Listed below are the density of states near the Fermi level and work function of 15 films that contain arsenic. All values were calculated with PBE using Quantum ESPRESSO 7.5. Prior to these calculations, the structures had been relaxed with PBEsol.

| crystal | crystal structure | film | DOS within 0.2 eV of the Fermi level (states/eV per atom) | work function (eV) |
|---|---|---|---|---|
| Mn2CrMoAs4(010) | – | 12 Å, Mo at the surface | 0.76 | 3.6 |
| FeNiAs2(11-20) | – | 7 Å, Fe at the surface | 0.76 | 4.9 |
| WMoSi2As2(100) | – | 8 Å, As at the surface | 0.72 | 4.7 |
| MoSiAs(001) | – | 8 Å, As at the surface | 0.69 | 4.7 |
| MnCrAs2(010) | – | 12 Å, Cr at the surface | 0.68 | 3.8 |
| BaNi2As2(100) | I4/mmm | 12.2 Å | 0.67 | 3.6 |
| Nb2AsP(010) | Imm2 | 6.8 Å | 0.63 | 4.6 |
| NiAs2(100) | Pnnm | 4.7 Å | 0.63 | 4.7 |
| TaNbAsP(100) | Imm2 | 8.4 Å | 0.61 | 4.7 |
| NiAs(11-20) | – | 7 Å, Ni at the surface | 0.60 | 4.9 |
| In2SbAs(010) | Cm | 11.4 Å | 0.44 | 4.3 |
| Ta2WAsN2(10-10) | – | 9 Å, As at the surface | 0.42 | 4.6 |
| BaPd2As2(100) | I4/mmm | 8.9 Å | 0.39 | 3.6 |
| NbSiAs(100) | P4/nmm | 13.9 Å | 0.37 | 4.4 |
| B4SbAs3(110) | – | 14 Å, Sb at the surface | 0.05 | 4.4 |

For these crystals, the work function shows no clear dependence on the density of states near the Fermi level. The mean density of states near the Fermi level is 0.72 states/eV per atom for the 3 crystals that contain molybdenum and 0.52 states/eV per atom for all others in the table.